A look at films with (010) faces through their ionisation energy, electron affinity and minimum direct gap

None of the numbers in this table were measured. They are the ionisation energy, electron affinity and minimum direct gap of 9 films with (010) faces, computed with LDA in SIESTA 5.4.2. Before these calculations, each structure was relaxed with another method, PBEsol.

| crystal | crystal structure | film | ionisation energy (eV) | electron affinity (eV) | minimum direct gap (eV) |
|---|---|---|---|---|---|
| Rb2CaHfSe4(010) | C2/m | 10.1 Å | 3.977 | 3.779 | 0.20 |
| AuBiO3(010) | Ama2 | 19.8 Å | 5.688 | 5.099 | 0.77 |
| Ga2Se3(010) | Cc | 11.7 Å | 5.494 | 4.259 | 1.29 |
| Cd3HgTe4(010) | Cm | 9.2 Å | 5.439 | 3.918 | 1.52 |
| TlBiCl4(010) | Cmmm | 10.1 Å | 6.669 | 4.827 | 1.91 |
| Mg4TeSe3(010) | Cm | 10.7 Å | 6.068 | 3.627 | 2.44 |
| HfTiO4(010) | Pc | 9.9 Å | 7.479 | 4.504 | 3.01 |
| ZrO2(010) | Pca2_1 | 5.1 Å | 7.358 | 4.110 | 3.34 |
| K4NaCl5(010) | Immm | 9.2 Å | 6.251 | 1.202 | 5.05 |

There is a general tendency in the table for a higher ionisation energy to go along with a larger minimum direct gap. One exception is AuBiO3(010). Its ionisation energy of 5.688 eV is higher than the 5.439 eV of Cd3HgTe4(010), but its minimum direct gap, at 0.77 eV, is smaller than that of Cd3HgTe4(010), at 1.52 eV. HfTiO4(010) and K4NaCl5(010) also go against the trend. Although HfTiO4(010) has the higher ionisation energy of the two (7.479 eV versus 6.251 eV), the minimum direct gap of HfTiO4(010) is smaller: 3.01 eV, compared with 5.05 eV for K4NaCl5(010).